Density of states near the Fermi level, mean nearest-neighbour distance and work function of films that contain tin

For 8 films that contain tin I calculated the density of states near the Fermi level, mean nearest-neighbour distance and work function with PBE in CP2K. The results are in the table that follows.

| crystal | crystal structure | film | DOS within 0.2 eV of the Fermi level (states/eV per atom) | mean nearest-neighbour distance (Å) | work function (eV) |
|---|---|---|---|---|---|
| SnPb2Bi3(010) | – | 13 Å, Sn at the surface | 0.5 | 3.2566 | 3.913 |
| Sn2Bi3(11-20) | – | 12 Å, Sn at the surface | 0.6 | 3.0332 | 3.883 |
| PdSn2Pb2(100) | P2/c | 18.1 Å | 0.4 | 2.8731 | 3.919 |
| SnP(001) | rock salt | 16.8 Å | 0.5 | 2.7562 | 4.453 |
| Pd3Sn2Bi(100) | – | 9 Å, Bi at the surface | 0.6 | 2.7418 | 4.192 |
| PtSn4(001) | Ccce | 9.8 Å | 0.6 | 2.7403 | 4.338 |
| PdSn(100) | – | 9 Å, Sn at the surface | 0.5 | 2.7317 | 4.310 |
| Pd3SiSn2(100) | – | 9 Å, Si at the surface | 0.4 | 2.5913 | 4.739 |

No crystal in the table exceeds SnPb2Bi3(010) in mean nearest-neighbour distance (3.2566 Å), and none falls below Pd3SiSn2(100) (2.5913 Å). I see a tendency for the mean nearest-neighbour distance to run against the work function: where the work function is larger, the mean nearest-neighbour distance is mostly smaller. Not every crystal fits. Compared with PdSn(100), SnP(001) has a larger work function (4.453 eV versus 4.310 eV) but a larger mean nearest-neighbour distance (2.7562 Å versus 2.7317 Å).